Calculated minimum direct gap, electron affinity and ionisation energy of films with (110) faces

For 10 films with (110) faces, I ran PBE calculations in VASP 6.6.1 and collected the minimum direct gap, electron affinity and ionisation energy in the table below. All geometries come from an earlier relaxation with LDA.

| crystal | crystal structure | film | minimum direct gap (eV) | electron affinity (eV) | ionisation energy (eV) |
|---|---|---|---|---|---|
| K2Se3(110) | Cmc2_1 | 6.0 Å | 1.43 | 2.746 | 4.176 |
| Ge(110) | I4/mmm | 12.2 Å, H-capped | 0.58 | 3.809 | 4.385 |
| PbTe(110) | rock salt | 4.5 Å | 1.18 | 3.542 | 4.575 |
| Na2S(110) | antifluorite | 15.8 Å | 2.48 | 2.218 | 4.602 |
| InCuTe2(110) | I-42d | 4.3 Å | 1.10 | 3.731 | 4.726 |
| MgO(110) | – | 8 Å, Mg at the surface | 3.13 | 2.519 | 5.397 |
| AlN(110) | zinc blende | 18.5 Å | 2.93 | 2.718 | 5.592 |
| AgGaS2(110) | I-42d | 4.0 Å | 2.80 | 3.683 | 6.259 |
| Ta2O5(110) | Cmmm | 11.0 Å | 2.91 | 3.966 | 6.461 |
| NbBO4(110) | I4_1/amd | 6.5 Å | 2.95 | 4.957 | 7.803 |

There is a tendency for the ionisation energy to be higher where the minimum direct gap is larger. Compare MgO(110) with Ta2O5(110): at 3.13 eV against 2.91 eV, the minimum direct gap of MgO(110) is larger, while its ionisation energy of 5.397 eV is lower than the 6.461 eV of Ta2O5(110).